For 7 crystals of space group P-4m2 that contain sulfur I computed the mean nearest-neighbour distance, density and band gap with r2SCAN+D3(BJ) in VASP 6.6.1. The table gives the results.

| crystal | mean nearest-neighbour distance (Å) | density (g/cm³) | band gap (eV) |
|---|---|---|---|
| Mg2SeS | 2.475 | 2.77 | 3.53 |
| Zn2SeS | 2.360 | 4.83 | 2.24 |
| Cd2SeS | 2.569 | 5.22 | 1.25 |
| Cd2TeS | 2.631 | 5.39 | 0.95 |
| CdHgS2 | 2.541 | 6.16 | 0.64 |
| HfSn3S8 | 2.463 | 4.88 | 0.00 |
| Hg2SeS | 2.591 | 7.75 | 0.00 |

- Crystals with a larger band gap mostly have a lower density.
- Cd2TeS and HfSn3S8 go against this. Cd2TeS has the larger band gap of the two (0.95 eV against 0.00 eV), but its density of 5.39 g/cm³ is higher than the 4.88 g/cm³ of HfSn3S8.
- Along Zn2SeS 2.24 eV, Cd2SeS 1.25 eV, Hg2SeS 0.00 eV, one element goes down a group of the periodic table and the band gap goes down throughout.